Exercise: ionisation energy and electron affinity for films with (11-20) faces

The table lists the ionisation energy and electron affinity of 9 films with (11-20) faces. All values were calculated with HSE06@PBE in GPAW. The crystal structures were relaxed beforehand with PBE.

| crystal | crystal structure | film | ionisation energy (eV) | electron affinity (eV) |
|---|---|---|---|---|
| Cs2IF(11-20) | R-3m | 9.6 Å | 5.850 | 1.51 |
| AlBPN(11-20) | P3m1 | 9.5 Å | 5.484 | 3.12 |
| Si3Sn(11-20) | R3m | 6.1 Å, H-capped | 5.195 | 3.12 |
| LiGaS2(11-20) | R3m | 7.2 Å | 7.115 | 3.09 |
| AlN(11-20) | wurtzite | 4.7 Å | 6.245 | 3.01 |
| GaInAsP(11-20) | P3m1 | 4.1 Å | 5.973 | 3.42 |
| ZnCdSeS(11-20) | P3m1 | 6.2 Å | 6.673 | 3.73 |
| ZnHgS2(11-20) | R3m | 4.0 Å | 6.663 | 3.84 |
| LiAlS2(11-20) | R3m | 3.8 Å | 7.168 | 2.61 |

The ionisation energy and the electron affinity show no clear relation in this table. ZnHgS2(11-20) has the largest electron affinity in the table, 3.84 eV. The smallest electron affinity belongs to Cs2IF(11-20), with 1.51 eV.